Computed formation energy, volume per atom and density of states near the Fermi level of crystals of space group P-4m2

Each of the 9 crystals of space group P-4m2 in the table has been treated with PBEsol in GPAW, and the formation energy, volume per atom and density of states near the Fermi level given there are the results of these calculations.

```
crystal,formation energy (eV/atom),volume per atom (Å³),DOS within 0.2 eV of the Fermi level (states/eV per atom)
Si3Pb,0.28,24.134,0.1
SiSn2Pb,0.21,31.847,0.1
Ge2SnPb,0.15,29.910,0.1
HfTaC2,-0.18,14.642,0.3
VAl2Mo5,-0.25,14.672,0.3
HfSiSe4,-0.51,22.102,0.2
HfWS4,-0.69,18.005,0.7
HfVS4,-0.91,17.997,0.5
Lu3Si2F,-1.03,21.043,0.8
```

The table shows a general tendency for the density of states near the Fermi level to decrease with increasing formation energy, even if individual crystals depart from it. A comparison of HfTaC2 with HfSiSe4 runs the other way. With -0.18 eV/atom against -0.51 eV/atom, the formation energy of HfTaC2 is higher, while its density of states near the Fermi level, 0.3 states/eV per atom against 0.2 states/eV per atom, is higher. Within this set, Si3Pb shows the highest formation energy and Lu3Si2F the lowest.